### Elastic constant C12 and elastic constant C33 of crystals of space group P4/mmm

This table holds elastic constant C12 and elastic constant C33 for 14 crystals of space group P4/mmm, all calculated in UPET 0.3.1 at the PET-OMAD-S level.

```
crystal     C12 (GPa)  C33 (GPa)
NaBi                9      43.09
Cs2SnPbCl6         28      57.92
Li6AsP             29      50.61
Li2PbSbN           59     107.72
Cd3SnS4            60     135.72
TiGa               72     184.97
TiGa2Ag            85     141.04
ZnPt              114     230.56
HgPtTeSe          115     201.99
TiRu5W4           141     419.26
TaCo2Rh           206     364.12
TiAlC2            208     410.39
Co2RuSi3          211     414.02
HfTaCN            245     576.67
```

As a rule, the elastic constant C12 is higher in crystals whose elastic constant C33 is higher. The tendency does not hold for TiRu5W4 and TiAlC2. Despite a higher elastic constant C33 (419.26 GPa against 410.39 GPa), TiRu5W4 has a lower elastic constant C12, 141 GPa against 208 GPa. Of all entries, HfTaCN shows the highest elastic constant C12 (245 GPa) and NaBi the lowest (9 GPa).